**Crystals of space group R-3m: band gaps**

Quantum ESPRESSO calculations with optB88-vdW gave the band gaps of the 11 crystals of space group R-3m in the table. Structures were relaxed beforehand with r2SCAN. Mean atomic masses come from the chemical formulas, not from the calculations.

```
crystal	band gap (eV)	mean atomic mass (u)
ZrTiS4	0.000	45
MgGeSb2	0.000	85
BaPb3	0.000	190
Zr2Al4C5	0.000	32
Y6ScAlN8	0.279	45
SnCN2	0.436	40
Y6ScInN8	0.479	50
CdCN2	2.260	38
SrCN2	3.042	32
CaCN2	3.472	20
MgCN2	3.768	16
```

The series MgCN2 3.768 eV, CaCN2 3.472 eV, SrCN2 3.042 eV shows the band gap decreasing steadily as the changing element moves down its group. In this table, a higher mean atomic mass usually comes with a smaller band gap.

The tendency fails for Y6ScInN8 compared with Zr2Al4C5. Its mean atomic mass is higher (50 u against 32 u), but its band gap is larger (0.479 eV against 0.000 eV). Averaged over the 6 crystals that contain carbon, the band gap is 2.163 eV, against 0.152 eV for the rest.